Calculated lattice parameter a and formation energy of crystals with the cubic perovskite structure

In the table below are the lattice parameter a and formation energy of 10 crystals with the cubic perovskite structure. These values were not taken from elsewhere but calculated by us with TPSS in VASP 6.6.1.

| crystal | a (Å) | formation energy (eV/atom) |
|---|---|---|
| YBO3 | 3.468 | -2.406 |
| YTiO3 | 3.875 | -3.070 |
| PbTiO3 | 3.940 | -2.375 |
| SrRuO3 | 3.964 | -1.806 |
| SrHfO3 | 4.126 | -3.431 |
| LuYO3 | 4.136 | -2.897 |
| RbGeBr3 | 5.566 | -1.169 |
| RbSnBr3 | 5.865 | -1.292 |
| KGeI3 | 5.890 | -0.868 |
| RbPbBr3 | 5.969 | -1.352 |

The formation energy ranges from -3.431 eV/atom for SrHfO3 up to -0.868 eV/atom for KGeI3. In most cases, the crystals whose lattice parameter a is larger are also those whose formation energy is higher. Against this trend, SrHfO3 combines a larger lattice parameter a than YBO3 (4.126 Å versus 3.468 Å) with a formation energy that is lower (-3.431 eV/atom versus -2.406 eV/atom). The values RbGeBr3 -1.169 eV/atom, RbSnBr3 -1.292 eV/atom, RbPbBr3 -1.352 eV/atom show the formation energy falling with every step down the group of the one element that changes. For the rest of the table the mean formation energy is -1.170 eV/atom, whereas for the 6 crystals that contain oxygen it is -2.664 eV/atom.